### Table of maximum zone-centre phonon frequency without LO shift, minimum optical phonon frequency and formation energy for crystals of four elements

Calculated maximum zone-centre phonon frequency without LO shift, minimum optical phonon frequency and formation energy of 8 crystals of four elements (SevenNet-l3i5, SevenNet).

```
crystal      structure  max. phonon at Γ, no LO shift (cm⁻¹)  min. optical phonon at Γ (cm⁻¹)  formation energy (eV/atom)
LuTaGe2O6       P4/mmm                                 794.7                             -343                     -1.9202
Ba3Ti2SnO9        Amm2                                 689.8                             -262                     -2.7849
Lu2MgTiO6       P4/mmm                                 849.0                             -209                     -2.8754
Sr2TiBiSe6      P4/mmm                                 233.4                             -145                     -0.9404
Ba2ScTaO6         Pmm2                                 716.8                             -101                     -3.1292
Zn3AuSbO6         R-3c                                 688.9                              -94                     -0.9777
ZrHfPb2O6         I4mm                                 780.0                              -50                     -2.4959
Zr3Ti3In2C2       P4mm                                 567.0                               90                     -0.5656
```

Crystals with a higher formation energy mostly have a lower maximum zone-centre phonon frequency without LO shift. Compared with Ba3Ti2SnO9, LuTaGe2O6 has the higher formation energy (-1.9202 eV/atom against -2.7849 eV/atom), yet its maximum zone-centre phonon frequency without LO shift of 794.7 cm⁻¹ is higher than the 689.8 cm⁻¹ of Ba3Ti2SnO9. Of all entries, Zr3Ti3In2C2 has the highest formation energy and Ba2ScTaO6 the lowest formation energy, at -0.5656 eV/atom and -3.1292 eV/atom. In the table, a negative value stands for an imaginary frequency. Such a frequency shows that the structure is unstable in the given form. Calculations of this kind cannot tell whether each crystal can be made, and some of them exist only on paper.